Results for crystals with the half-Heusler structure: Fermi velocity, mean nearest-neighbour distance and density of states near the Fermi level

The table below lists 8 crystals with the half-Heusler structure with their Fermi velocity, mean nearest-neighbour distance and density of states near the Fermi level. All values were calculated with PBEsol in the unnamed plane-wave code.

<table>
<tr><th>crystal</th><th>mean Fermi velocity (×10⁵ m/s)</th><th>mean nearest-neighbour distance (Å)</th><th>DOS within 0.2 eV of the Fermi level (states/eV per atom)</th></tr>
<tr><td>MnPtSn</td><td>5.1</td><td>2.65</td><td>0.62</td></tr>
<tr><td>FeNiSb</td><td>1.7</td><td>2.50</td><td>1.87</td></tr>
<tr><td>PtWSi</td><td>2.9</td><td>2.55</td><td>1.16</td></tr>
<tr><td>PaSO</td><td>1.4</td><td>2.58</td><td>1.40</td></tr>
<tr><td>NiGeC</td><td>5.5</td><td>2.24</td><td>0.38</td></tr>
<tr><td>NiSiC</td><td>4.8</td><td>2.17</td><td>0.29</td></tr>
<tr><td>NiPbC</td><td>5.4</td><td>2.46</td><td>0.54</td></tr>
<tr><td>NiSnC</td><td>5.1</td><td>2.38</td><td>0.42</td></tr>
</table>

Looking at the mean nearest-neighbour distance column, the values range from 2.17 Å for NiSiC up to 2.65 Å for MnPtSn. Crystals with a larger mean nearest-neighbour distance mostly have a higher density of states near the Fermi level as well. MnPtSn and FeNiSb go against this tendency. With a mean nearest-neighbour distance of 2.65 Å, MnPtSn is above FeNiSb (2.50 Å), while the density of states near the Fermi level of MnPtSn, 0.62 states/eV per atom, is lower than that of FeNiSb, 1.87 states/eV per atom.